Below are band gaps for 10 crystals of space group Cmmm that contain oxygen. The values come from G0W0@PBE calculations run in ABINIT. Before these calculations, all structures had been relaxed with PBEsol. The mean atomic mass is not a calculated result. It follows from the formula.

<table>
<tr><th>crystal</th><th>band gap (eV)</th><th>mean atomic mass (u)</th></tr>
<tr><td>NbAsO4</td><td>0.7</td><td>38.64</td></tr>
<tr><td>ZrGeO4</td><td>2.8</td><td>37.98</td></tr>
<tr><td>HfGeO4</td><td>3.3</td><td>52.52</td></tr>
<tr><td>TaBiO4</td><td>2.8</td><td>75.65</td></tr>
<tr><td>TiGeO4</td><td>2.8</td><td>30.75</td></tr>
<tr><td>ZrTiO4</td><td>3.5</td><td>33.85</td></tr>
<tr><td>HfSiO4</td><td>3.8</td><td>45.10</td></tr>
<tr><td>ScTaO4</td><td>4.1</td><td>48.32</td></tr>
<tr><td>SnSiO4</td><td>4.1</td><td>35.13</td></tr>
<tr><td>YNbO4</td><td>3.6</td><td>40.97</td></tr>
</table>

Sorting by band gap does not bring out any clear order in mean atomic mass.